Surface energy and mean nearest-neighbour distance for films that contain nickel

For 8 films that contain nickel, the surface energy and mean nearest-neighbour distance were calculated with PBE in CP2K. The values are given below.

```json
[
  {"crystal": "NiSi(100)", "crystal structure": "Pnma", "film": "10.4 Å", "surface energy (J/m²)": 2.1, "mean nearest-neighbour distance (Å)": 2.2896},
  {"crystal": "NiGe(100)", "crystal structure": "Pnma", "film": "8.1 Å", "surface energy (J/m²)": 1.7, "mean nearest-neighbour distance (Å)": 2.3931},
  {"crystal": "NiPtGe2(100)", "crystal structure": "Pmn2_1", "film": "7.2 Å", "surface energy (J/m²)": 1.2, "mean nearest-neighbour distance (Å)": 2.4234},
  {"crystal": "NiRuGe2(100)", "crystal structure": "P2_1", "film": "4.8 Å", "surface energy (J/m²)": 1.3, "mean nearest-neighbour distance (Å)": 2.4294},
  {"crystal": "NiSi2(0001)", "crystal structure": "CdI2 type", "film": "5.3 Å", "surface energy (J/m²)": 1.7, "mean nearest-neighbour distance (Å)": 2.4513},
  {"crystal": "ZnNi(110)", "crystal structure": "P4/mmm", "film": "3.8 Å", "surface energy (J/m²)": 1.5, "mean nearest-neighbour distance (Å)": 2.4533},
  {"crystal": "Al2NiCu(110)", "crystal structure": "P4/mmm", "film": "4.1 Å", "surface energy (J/m²)": 1.3, "mean nearest-neighbour distance (Å)": 2.4874},
  {"crystal": "NiW2(110)", "crystal structure": "I4/mmm", "film": "9.0 Å", "surface energy (J/m²)": 2.8, "mean nearest-neighbour distance (Å)": 2.5940}
]
```

The mean nearest-neighbour distance does not follow the surface energy in any clear way here. The 3 crystals that contain germanium have a mean surface energy of 1.4 J/m², the others one of 1.9 J/m². The surface energy of NiW2(110), 2.8 J/m², is the highest surface energy in the table. At the other end stands NiPtGe2(100) with 1.2 J/m².